Values of Fermi velocity and density of states near the Fermi level for crystals of three elements

For 10 crystals of three elements, the Fermi velocity and density of states near the Fermi level were computed with LDA using Elk, and the results are given in the table. Before these calculations, all structures had been relaxed using r2SCAN. The mean atomic mass is not a calculated result but follows directly from the chemical formula.

| crystal | mean Fermi velocity (×10⁵ m/s) | mean atomic mass (u) | DOS within 0.2 eV of the Fermi level (states/eV per atom) |
|---|---|---|---|
| LiMg2Zn (Heusler) | 10.89 | 30 | 0.26 |
| LiMg2Pd (Heusler) | 8.26 | 40 | 0.40 |
| ZrTiN2 (P4/mmm) | 7.11 | 42 | 0.43 |
| LiMg2Tl (Heusler) | 7.17 | 65 | 0.29 |
| ZrHfN2 (R-3m) | 8.34 | 74 | 0.32 |
| Zn2CuAg (P4/mmm) | 12.05 | 76 | 0.25 |
| Cd2SeS (R-3m) | 3.23 | 84 | 0.28 |
| NaTaAs2 (R-3m) | 5.05 | 88 | 0.37 |
| TiCo2Ir (P4/mmm) | 2.96 | 89 | 1.15 |
| TaCo2Ir (P4/mmm) | 3.10 | 123 | 0.83 |

Crystals with a higher density of states near the Fermi level generally have a lower Fermi velocity. Against this tendency, the Fermi velocity of LiMg2Pd is higher than that of Cd2SeS, 8.26 ×10⁵ m/s as opposed to 3.23 ×10⁵ m/s, even though LiMg2Pd has the higher density of states near the Fermi level of the two (0.40 states/eV per atom as opposed to 0.28 states/eV per atom).